Results for crystals with the Heusler structure: lattice parameter a and density

The table lists the lattice parameter a and density of 10 crystals with the Heusler structure, calculated with LDA in VASP. Unlike the other columns, the mean atomic mass was fixed by the formula alone.

```
crystal  a (Å)  density (g/cm³)  mean atomic mass (u)
Li2AgBi  6.501            7.996                  82.7
Li2AuBi  6.462           10.336                 105.0
Li2CuBi  6.306            7.587                  71.6
TaAlRu2  6.093           12.043                 102.5
TiCo2Bi  6.053           11.223                  93.7
TiVRu2   5.974            9.377                  75.2
TaAlFe2  5.805           10.854                  79.9
Al2NiRu  5.798            7.282                  53.4
VAlFe2   5.596            7.186                  47.4
AlFe2Si  5.514            6.608                  41.7
```

The lattice parameter a ranged from 5.514 Å for AlFe2Si to 6.501 Å for Li2AgBi. Where the lattice parameter a was larger, the mean atomic mass was usually higher too.

Li2AgBi and TaAlRu2 went against this. Li2AgBi had the larger lattice parameter a, 6.501 Å against 6.093 Å, but its mean atomic mass, 82.7 u, was lower than the 102.5 u of TaAlRu2. The series Li2CuBi 6.306 Å, Li2AgBi 6.501 Å, Li2AuBi 6.462 Å differed in one element only, taken down a group, but the lattice parameter a showed no steady trend. TaAlFe2 (5.805 Å) and Al2NiRu (5.798 Å) were close in lattice parameter a but far apart in mean atomic mass, at 79.9 u and 53.4 u. For the crystals that contain lithium, 3 in all, the mean lattice parameter a came to 6.423 Å. The others averaged 5.833 Å.